## Crystals that contain rubidium: calculated band gaps

For 9 crystals that contain rubidium, the band gaps were calculated in VASP 6.6.1 at the RPBE level and are listed below. Structures used here had been relaxed beforehand with PBE. The column for mean atomic mass follows from each formula and is not an output of the calculations.

| crystal | band gap (eV) | mean atomic mass (u) |
|---|---|---|
| Cs3Rb2Ca2As3 (Imm2) | 0.34 | 87 |
| Cs4RbCa2As3 (I4/mmm) | 0.41 | 92 |
| Rb2NiTe2 (Immm) | 0.42 | 97 |
| Rb3Au3Sb2 (R-3m) | 1.31 | 136 |
| RbCdCl3 (cubic perovskite) | 1.92 | 61 |
| Rb3KCd4Cl12 (Im-3m) | 1.93 | 59 |
| RbKCd2Cl6 (P4/mmm) | 1.94 | 56 |
| RbK3Cd4Cl12 (Im-3m) | 1.95 | 54 |
| Rb2SnF6 (P-3m1) | 5.49 | 45 |

Band gap ranges from 0.34 eV for Cs3Rb2Ca2As3 up to 5.49 eV for Rb2SnF6. Band gap and mean atomic mass tend to move in opposite directions here, with some exceptions. Compare Rb3Au3Sb2 with Cs3Rb2Ca2As3. The band gap of Rb3Au3Sb2 is larger (1.31 eV against 0.34 eV), yet its mean atomic mass (136 u) is higher than that of Cs3Rb2Ca2As3 (87 u).